Calculations with SCAN, performed in VASP, provide the volume per atom and lattice parameter c of the 9 crystals with the rutile structure tabulated below.

```
crystal  volume per atom (Å³)  c (Å)
GeO2                      9.3  2.887
MoO2                     11.4  3.191
NbO2                     12.0  2.908
SnO2                     12.0  3.198
Ti2N                     12.3  3.019
SiSe2                    21.9  3.495
SnS2                     23.4  3.778
SnSe2                    27.8  3.981
SrBr2                    39.0  4.649
```

The crystals SrBr2 and GeO2 mark the two ends of the range in volume per atom, with 39.0 Å³ and 9.3 Å³, respectively. The data suggest that lattice parameter c and volume per atom are linked, in the sense that a larger volume per atom is mostly found together with a larger lattice parameter c.

Against this tendency, MoO2 has a larger lattice parameter c than NbO2 (3.191 Å and 2.908 Å) but a smaller volume per atom (11.4 Å³ and 12.0 Å³). For the rest of the table the mean volume per atom is 24.9 Å³, whereas for the 4 crystals that contain oxygen it is 11.2 Å³. The sequence SnO2 12.0 Å³, SnS2 23.4 Å³, SnSe2 27.8 Å³ follows one element down its group while the other elements stay the same. Over this sequence the volume per atom goes up at each step.